The following table gathers the maximum atomic spin moment and gap between filled and empty levels of 10 point defects in crystals that contain selenium. All values come from calculations with HSEsol, carried out in VASP. The geometries entering these calculations come from a prior relaxation with PBE.

| crystal | crystal structure | defect | max. spin moment of an atom (μB) | gap between filled and empty levels (eV) |
|---|---|---|---|---|
| Cs5AgSe3 | P-62m | Cs vacancy (3-fold site), cell of 26 atoms | 0.071 | 0.157 |
| CdSe | zinc blende | Ag-doped, cell of 32 atoms | 0.097 | 0.000 |
| RbLuSe2 | R-3m | Ba-doped, cell of 28 atoms | 0.100 | 0.000 |
| Al2TeSe | – | Pb-doped, sheet, cell of 36 atoms | 0.118 | 0.467 |
| Ge2SeS | – | 12.5% Sb, sheet | 0.138 | 0.000 |
| Bi2Se3 | – | Bi vacancy, sheet, cell of 34 atoms | 0.228 | 0.163 |
| In2TeSe | – | 25% P, sheet | 0.250 | 0.619 |
| Bi2Te2Se | – | Bi-on-Te antisite, sheet, cell of 35 atoms | 0.265 | 0.282 |
| SnSeS | C2 | As-doped, cell of 24 atoms | 0.294 | 0.439 |
| Na2SeO4 | Fddd | Na interstitial, cell of 29 atoms | 0.298 | 1.988 |

In most cases, a crystal with a larger gap between filled and empty levels also has a larger maximum atomic spin moment, though this should be read as a tendency rather than a strict rule. The Cs vacancy in Cs5AgSe3 is one case that doesn't fit. Its gap between filled and empty levels of 0.157 eV is larger than the 0.000 eV of Ba-doped RbLuSe2. Its maximum atomic spin moment of 0.071 μB is smaller than the 0.100 μB of Ba-doped RbLuSe2.